Calculated with MEAM in LAMMPS 22 Jul 2025, the surface energy and mean nearest-neighbour distance of 19 films with (110) faces are listed here.

```
crystal       crystal structure    film  surface energy (J/m²)  mean nearest-neighbour distance (Å)
W(110)                      bcc   8.9 Å                    3.4                                2.684
Mo(110)                     bcc  17.6 Å                    2.8                                2.725
Fe5Co2(110)                C2/m   7.7 Å                    2.4                                2.404
Nb(110)                     bcc  14.0 Å                    2.3                                2.731
Fe3Ni(110)                Fm-3m   4.0 Å                    2.2                                2.420
AlFe3(110)                Fm-3m   8.0 Å                    2.1                                2.462
FePd(110)                P4/mmm   7.6 Å                    2.1                                2.615
Ni(110)                     fcc  11.0 Å                    2.0                                2.453
CuPt(110)                P4/mmm   9.8 Å                    2.0                                2.630
MnFeNi2(110)             P4/mmm   3.7 Å                    1.9                                2.419
FeCoNi2(110)               Pmm2   8.1 Å                    1.8                                2.460
AlN(110)            zinc blende  13.9 Å                    1.8                                1.880
Pd(110)                     fcc   6.9 Å                    1.7                                2.664
CoPd(110)                  Pmmm   8.5 Å                    1.7                                2.535
Pd8Mo(110)               I4/mmm   5.8 Å                    1.7                                2.730
NiCu(110)                P4/mmm  15.7 Å                    1.6                                2.499
Ni3Pd(110)                 Pmmm   6.2 Å                    1.5                                2.508
MnNi(110)                P4/mmm   6.2 Å                    1.3                                2.483
Al7Co(110)                 P2/m   9.6 Å                    0.7                                2.587
```

The highest surface energy is that of W(110), at 3.4 J/m², and the lowest is that of Al7Co(110), at 0.7 J/m². No clear link between mean nearest-neighbour distance and surface energy appears here.